For 15 crystals of space group P4/mmm, MACE 0.3.16 calculations at the MACE-MPA-0 level give the elastic constant C12, Young's modulus and elastic constant C33 shown below.

```
crystal,C12 (GPa),Young's modulus (GPa),C33 (GPa)
TiVC2,240.01,485.52,671.92
TiCo2Ir,193.36,258.86,213.12
Fe6CoPt5,166.88,237.97,300.70
MnCo3,160.58,128.32,199.37
ZrGe2SnO6,151.10,155.92,270.12
MnFe4Co3,137.91,236.30,235.34
Fe6CoPd5,135.22,184.36,231.59
NiPdSi4,113.05,63.64,188.34
YbLaTi2O6,112.71,210.94,315.27
Al5CoRu4,110.43,293.70,353.55
Sr2VAsO6,101.57,195.23,227.25
EuSnSO2,96.43,131.34,102.35
Ti5Ru3,94.51,217.63,348.96
ZrRu2Mo,92.17,163.00,281.20
BaLi4Se2I2,18.41,27.10,28.93
```

Young's modulus ranges from 27.10 GPa for BaLi4Se2I2 to 485.52 GPa for TiVC2. The elastic constant C33 is mostly higher where the Young's modulus is higher. Against this tendency, the Young's modulus of TiCo2Ir exceeds that of ZrRu2Mo (258.86 GPa against 163.00 GPa), while its elastic constant C33 is lower: 213.12 GPa against 281.20 GPa. Mean Young's modulus: 293.24 GPa for the 4 crystals that contain titanium, 165.17 GPa for the rest.